Computed ionisation energy, minimum direct gap, mean nearest-neighbour distance and surface energy, films with (111) faces

The table lists the ionisation energy, minimum direct gap, mean nearest-neighbour distance and surface energy of 9 films with (111) faces, calculated with PBE in VASP.

```
crystal        crystal structure    film  ionisation energy (eV)  minimum direct gap (eV)  mean nearest-neighbour distance (Å)  surface energy (J/m²)
K2S(111)            antifluorite   4.3 Å                   3.118                    2.011                                3.231                   0.17
Mg2Sn(111)          antifluorite   7.9 Å                   3.543                    1.083                                2.884                   0.44
Mg3P2(111)                 Pn-3m   3.5 Å                   4.223                    1.167                                2.432                   0.53
Li2S(111)           antifluorite  13.2 Å                   4.663                    3.599                                2.447                   0.33
Cu2O(111)                  Pn-3m  10.0 Å                   4.832                    0.501                                1.859                   0.74
Ag2O(111)                  Pn-3m   5.6 Å                   5.413                    0.691                                2.081                   0.49
PbF2(111)               fluorite  10.4 Å                   6.720                    4.314                                2.525                   0.20
Rb2TiCl6(111)              Fm-3m  11.8 Å                   6.720                    2.261                                2.615                   0.06
CaF2(111)               fluorite   6.4 Å                   8.007                    6.710                                2.369                   0.37
```

The mean nearest-neighbour distance is largest for K2S(111), at 3.231 Å, and smallest for Cu2O(111), at 1.859 Å. Most crystals with a higher surface energy show a smaller mean nearest-neighbour distance. The tendency does not hold for Mg2Sn(111) and Li2S(111). Although Mg2Sn(111) has the higher surface energy, 0.44 J/m² against 0.33 J/m², its mean nearest-neighbour distance of 2.884 Å is larger than the 2.447 Å of Li2S(111).